## Calculated lattice parameter a, elastic constant C44 and elastic constant C11 of crystals of space group R3m

Using PET-MAD-S 1.6+D3(BJ) as implemented in UPET, the lattice parameter a, elastic constant C44 and elastic constant C11 were computed for 10 crystals of space group R3m. The table summarizes these values.

```
crystal      a (Å)  C44 (GPa)  C11 (GPa)
AlGa3Sb3As    4.23       29.2     105.73
Al4SbAs3      4.08       32.5     117.97
Mg7Se3S4      4.08       16.1      82.09
LuAgPF        4.06       45.2     160.05
Zn2Cd3Se2S3   4.05       16.5      88.77
Zn2PI         4.03        9.5     102.65
AlGa3In3P7    3.97       34.9     132.84
Al5AsP4       3.88       41.1     150.76
MgZn4SeS4     3.86       22.4     111.41
BeCdSeS       3.85       25.6      99.91
```

A higher elastic constant C44 usually goes together with a higher elastic constant C11 in this table. Not every pair follows this rule. With 16.5 GPa against 9.5 GPa, Zn2Cd3Se2S3 has a higher elastic constant C44 than Zn2PI, but its elastic constant C11 is lower: 88.77 GPa compared with 102.65 GPa. The elastic constant C11 ranges from 82.09 GPa for Mg7Se3S4 to 160.05 GPa for LuAgPF.